### Shear modulus, Debye temperature, volume per atom and Poisson's ratio across crystals that contain phosphorus

This table holds calculated values of the shear modulus, Debye temperature, volume per atom and Poisson's ratio for 13 crystals that contain phosphorus. The calculations were done in MACE at the MACE-MPA-0 level.

| crystal | structure | shear modulus (GPa) | elastic Debye temperature (K) | volume per atom (Å³) | Poisson's ratio |
|---|---|---|---|---|---|
| ErScP2O8 | I-4m2 | 66 | 543.7 | 11.499 | 0.30 |
| MnWAsP | P3m1 | 100 | 429.4 | 14.212 | 0.26 |
| Mo2AsP | Pmm2 | 123 | 517.2 | 14.988 | 0.26 |
| MgCuP | Pnma | 44 | 426.6 | 15.058 | 0.31 |
| Ba3Zn3AsPTeO14 | P3 | 31 | 333.6 | 15.369 | 0.32 |
| Ga6As3P2N | P3m1 | 29 | 300.3 | 20.722 | 0.32 |
| Al2B2Sb3P | Fmm2 | 26 | 289.2 | 21.245 | 0.35 |
| Ga3InP4 | Cm | 39 | 359.1 | 22.384 | 0.28 |
| Ca4AsPO | I4mm | 38 | 417.5 | 22.803 | 0.23 |
| Mg2SiSnP4 | I-4 | 29 | 370.9 | 23.167 | 0.34 |
| ZnSiSbP | I2_12_12_1 | 25 | 281.5 | 23.499 | 0.33 |
| Ga2In4AsP5 | Cm | 31 | 295.4 | 25.165 | 0.31 |
| GaIn2As2P | I-4m2 | 26 | 254.2 | 26.708 | 0.31 |

Crystals with a higher Debye temperature mostly have a higher shear modulus as well, although this is a tendency rather than a strict rule. Compare Mg2SiSnP4 with Ba3Zn3AsPTeO14. Although the Debye temperature of Mg2SiSnP4 (370.9 K) is higher than that of Ba3Zn3AsPTeO14 (333.6 K), the shear modulus of Mg2SiSnP4 (29 GPa) is lower than that of Ba3Zn3AsPTeO14 (31 GPa). Among these crystals, Mo2AsP has the highest shear modulus, at 123 GPa, and ZnSiSbP the lowest shear modulus, at 25 GPa. The Debye temperature of MnWAsP (429.4 K) is close to that of MgCuP (426.6 K). Their shear modulus, however, is quite different, 100 GPa for MnWAsP and 44 GPa for MgCuP.